All the values in the table below come from calculations, not measurements: PBEsol in the unnamed code was used to work out the minimum optical phonon frequency, volume per atom, density of states near the Fermi level and formation energy of 8 crystals of four elements.

| crystal | min. optical phonon at Γ (cm⁻¹) | volume per atom (Å³) | DOS within 0.2 eV of the Fermi level (states/eV per atom) | formation energy (eV/atom) |
|---|---|---|---|---|
| TaAlAgRu (I-4m2) | 102.45 | 15.5 | 0.9 | 0.01 |
| GaIn2SbAs2 (P3m1) | 32.82 | 28.5 | 0.1 | -0.12 |
| CaMgSi2Ge2 (R3m) | 88.05 | 21.0 | 0.2 | -0.22 |
| Sc2Zn4FeGe2 (I4/mmm) | 73.72 | 16.4 | 0.4 | -0.33 |
| GaAuPdSn (P3m1) | 75.54 | 19.2 | 0.4 | -0.35 |
| Al4CoNiPt2 (Amm2) | 48.18 | 13.0 | 0.4 | -0.78 |
| Ba2VMnO6 (P4/mmm) | -177.62 | 11.8 | 0.2 | -2.56 |
| BaCaNb2O6 (P4/mmm) | -82.98 | 13.1 | 0.2 | -2.90 |

Of the crystals in the table, TaAlAgRu has the highest formation energy, at 0.01 eV/atom, and BaCaNb2O6 has the lowest, at -2.90 eV/atom. There is a tendency here: the higher the minimum optical phonon frequency, the higher the formation energy. It does not hold for every pair. Not every pair follows this. The formation energy of GaAuPdSn (-0.35 eV/atom) is lower than that of GaIn2SbAs2 (-0.12 eV/atom), even though GaAuPdSn has a higher minimum optical phonon frequency, 75.54 cm⁻¹ against 32.82 cm⁻¹. When a phonon frequency in this table is negative, it should be read as imaginary. A beginner can take this as a simple rule: an imaginary frequency means the structure is not stable in the form shown.